# Values of volume per atom, Young's modulus and elastic constant C12 in crystals of three elements

Using UPET and PET-OMAD-S, we obtained the volume per atom, Young's modulus and elastic constant C12 of 10 crystals of three elements, listed in the table that follows.

```
crystal      structure  volume per atom (Å³)  Young's modulus (GPa)  C12 (GPa)
Ag2ICl            P3m1                  29.5                  11.25         32
SrMg2As2         P-3m1                  24.6                  85.04         30
SrPd2Si2        I4/mmm                  18.1                 115.80         54
HfGeS           P4/nmm                  16.9                 189.53        106
TiNiGe    half-Heusler                  14.6                 209.21         98
Ti2CuRu         P4/mmm                  14.1                 172.55        112
HfTi3C4          P-43m                  13.5                 129.24        139
TaMoN             P3m1                  12.5                 273.24        179
HfTaC2            R-3m                  11.5                 422.25        141
TaSi5C6           P3m1                  11.0                 255.23         94
```

Crystals with a higher Young's modulus mostly show a smaller volume per atom, although not every pair need follow this. HfGeS and HfTi3C4 run against this pattern. HfGeS has the higher Young's modulus (189.53 GPa vs. 129.24 GPa), and still its volume per atom, 16.9 Å³, is larger than the 13.5 Å³ found for HfTi3C4.